## Minimum direct gap, electron affinity and ionisation energy of films with (100) faces

Each of the 16 films with (100) faces in the table was calculated with HSE06@PBE in GPAW 26.7.0, and the columns give the minimum direct gap, electron affinity and ionisation energy that came out. Before these calculations, the structures had already been relaxed with PBEsol.

| crystal | crystal structure | film | minimum direct gap (eV) | electron affinity (eV) | ionisation energy (eV) |
|---|---|---|---|---|---|
| BaSrH2Cl2(100) | – | 9 Å, Sr at the surface | 5.224 | 1.215 | 6.34 |
| ZrO2(100) | P4_2/nmc | 9.0 Å | 4.995 | 1.356 | 6.26 |
| MgZnO2(100) | Pmn2_1 | 9.8 Å | 3.910 | 3.344 | 7.23 |
| NbAlO4(100) | C2/m | 11.6 Å | 5.447 | 3.556 | 8.95 |
| Si3Ge(100) | C2/m | 12.7 Å, H-capped | 1.613 | 3.564 | 5.00 |
| Pb3TeSeS(100) | I4mm | 8.7 Å | 1.298 | 3.747 | 4.91 |
| Ga3AsP2(100) | Imm2 | 7.8 Å | 2.025 | 3.809 | 5.63 |
| Ga2AsP(100) | P-4m2 | 17.7 Å | 1.964 | 3.867 | 5.42 |
| GaInTe5(100) | I-4 | 15.9 Å | 1.654 | 4.230 | 5.77 |
| Bi2Se3(100) | Pnma | 5.8 Å | 1.723 | 4.252 | 5.75 |
| GaInN2(100) | Pmn2_1 | 5.0 Å | 1.636 | 4.507 | 6.14 |
| AlIn2SbP2(100) | Imm2 | 6.3 Å | 1.153 | 4.524 | 5.25 |
| Ga2InP3(100) | I-4m2 | 5.9 Å | 1.482 | 4.690 | 5.61 |
| SnSiO4(100) | Pmn2_1 | 7.4 Å | 2.239 | 5.612 | 7.85 |
| HfSnS4(100) | P2_1 | 18.6 Å | 1.386 | 5.644 | 7.00 |
| GeO2(100) | Pbcn | 4.3 Å | 3.724 | 5.806 | 9.53 |

- A higher ionisation energy is usually found in the crystals with a larger minimum direct gap, although not in every case.
- The tendency does not hold for Ga3AsP2(100) and HfSnS4(100). The minimum direct gap of Ga3AsP2(100) is larger, 2.025 eV compared with 1.386 eV, but its ionisation energy, 5.63 eV, is lower than that of HfSnS4(100), 7.00 eV.
- Among these crystals, Pb3TeSeS(100) has the lowest ionisation energy, 4.91 eV, while GeO2(100) has the highest ionisation energy, 9.53 eV.
- If we split the table into the 5 crystals that contain oxygen and the rest, the mean ionisation energy comes out at 7.96 eV and 5.71 eV respectively.